**Crystals of three elements: formation energy, band gap and mean nearest-neighbour distance**

We run LDA calculations in the unnamed plane-wave code on 7 crystals of three elements and collect their formation energy, band gap and mean nearest-neighbour distance in the table below.

\begin{tabular}{lrrr}
\hline
crystal & formation energy (eV/atom) & band gap (eV) & mean nearest-neighbour distance (Å) \\
\hline
CaZrF6 (Fm-3m) & -4.03 & 7.10 & 2.02 \\
Sc2SeS2 (I-4m2) & -1.71 & 0.28 & 2.48 \\
Co3Ni4Ge4 (P3m1) & -0.27 & 0.00 & 2.31 \\
SiGe3O8 (P3m1) & -2.06 & 3.62 & 1.66 \\
In2GeS (R3m) & -0.18 & 0.00 & 2.57 \\
SiGeO4 (P6\_3mc) & -2.41 & 4.41 & 1.62 \\
Zn5CdTe6 (C222) & -0.26 & 0.37 & 2.65 \\
\hline
\end{tabular}

If we compare any two crystals, the one with the larger band gap most often has the lower formation energy. Zn5CdTe6 breaks this: its band gap is 0.37 eV against 0.28 eV for Sc2SeS2, so it has the larger band gap, yet its formation energy of -0.26 eV/atom is higher than the -1.71 eV/atom of Sc2SeS2.